The table below lists the volume per atom, density and formation energy of 10 crystals of space group Amm2 that contain sulfur. All values were calculated with PBE in GPAW 26.7.0.

```
crystal       volume per atom (Å³)  density (g/cm³)  formation energy (eV/atom)
Ag4SeS                      23.691              6.3                       -0.06
ZrGeS3O                     18.913              4.0                       -1.02
Ga4Tl4TeSe6S                27.881              6.4                       -0.54
Cu4SeS                      17.892              5.6                       -0.08
Al2In6Te7S                  31.569              5.5                       -0.34
Ga4Au4TeSe6S                38.135              4.6                       -0.22
Na2LiS3                     21.047              2.0                       -0.83
Au4SeS                      25.603              9.8                        0.07
TaNbS5                      24.728              4.2                       -0.63
KNa2S3                      25.777              1.9                       -0.86
```

Across most of the table, the crystals with a higher formation energy are also the ones with a higher density. This does not hold for Cu4SeS and Ga4Tl4TeSe6S. Although Cu4SeS has the higher formation energy of the two (-0.08 eV/atom against -0.54 eV/atom), its density is lower, at 5.6 g/cm³ against 6.4 g/cm³. Taken together, the 5 crystals in the table that contain selenium have a mean formation energy of -0.17 eV/atom. For the other crystals, the mean is -0.74 eV/atom.